**Calculated density of states near the Fermi level, maximum atomic spin moment and lattice parameter a of crystals with the cubic Laves structure**

The following table gives calculated density of states near the Fermi level, maximum atomic spin moment and lattice parameter a for 7 crystals with the cubic Laves structure. The calculations used PBEsol as implemented in VASP 6.6.1.

```
crystal	DOS within 0.2 eV of the Fermi level (states/eV per atom)	max. spin moment of an atom (μB)	a (Å)
NbCo2	1.552	0.0	6.64
ZrMn2	1.096	0.8	6.93
NbFe2	1.371	1.0	6.68
ErAl2	2.434	2.5	7.79
GdCo2	1.365	6.8	7.02
GdNi2	0.492	6.8	7.08
GdRh2	0.563	6.8	7.46
```

Of the entries, 3 contain gadolinium. Their maximum atomic spin moment averages 6.8 μB, against 1.1 μB for the others. Where the lattice parameter a is larger, the maximum atomic spin moment is usually larger too. ErAl2 has a larger lattice parameter a than GdCo2 (7.79 Å against 7.02 Å), yet its maximum atomic spin moment is smaller, at 2.5 μB against 6.8 μB.